Listed below are 13 films with (100) faces together with their surface energy, work function and density of states near the Fermi level. Each value is the result of a PBEsol calculation performed in GPAW.

| crystal | crystal structure | film | surface energy (J/m²) | work function (eV) | DOS within 0.2 eV of the Fermi level (states/eV per atom) |
|---|---|---|---|---|---|
| HfWO4(100) | Cmmm | 10.1 Å | 1.1 | 4.8 | 0.44 |
| BaAl4(100) | I4/mmm | 4.5 Å | 0.9 | 3.5 | 0.71 |
| Al6Ag(100) | C2/m | 13.0 Å | 1.2 | 4.4 | 0.43 |
| Al3Cu4(100) | C2/m | 8.4 Å | 1.5 | 4.5 | 0.32 |
| FeNi4(100) | C2/m | 10.7 Å | 2.7 | 5.0 | 1.29 |
| PtGe4(100) | P4/nbm | 12.0 Å | 1.0 | 4.6 | 0.45 |
| Al2CuAu(100) | P2_1/m | 6.2 Å | 1.3 | 4.4 | 0.33 |
| MoP2(100) | C2/m | 11.1 Å | 1.7 | 4.7 | 0.37 |
| WSiGe(100) | P4/nmm | 6.5 Å | 2.6 | 4.9 | 0.72 |
| HfTiSiC(100) | Pmn2_1 | 7.6 Å | 2.0 | 3.3 | 0.44 |
| RuB2(100) | Pmmn | 5.7 Å | 2.9 | 5.2 | 0.36 |
| PtSi(100) | Pnma | 11.2 Å | 1.7 | 5.0 | 0.27 |
| Ni3Mo(100) | Pmmn | 8.4 Å | 2.6 | 5.1 | 0.91 |

As a rule, the crystals whose work function is larger are also those whose surface energy is higher. The tendency is not without exceptions. The tendency does not hold for HfWO4(100) and HfTiSiC(100): with 4.8 eV the work function of HfWO4(100) is larger than the 3.3 eV of HfTiSiC(100), while the surface energy of HfWO4(100), 1.1 J/m², is lower than that of HfTiSiC(100), 2.0 J/m². Averaged over the 4 crystals that contain aluminium, the work function is 4.2 eV. For the others, the average is 4.7 eV. At the two ends of the range in work function are HfTiSiC(100), with 3.3 eV, and RuB2(100), with 5.2 eV.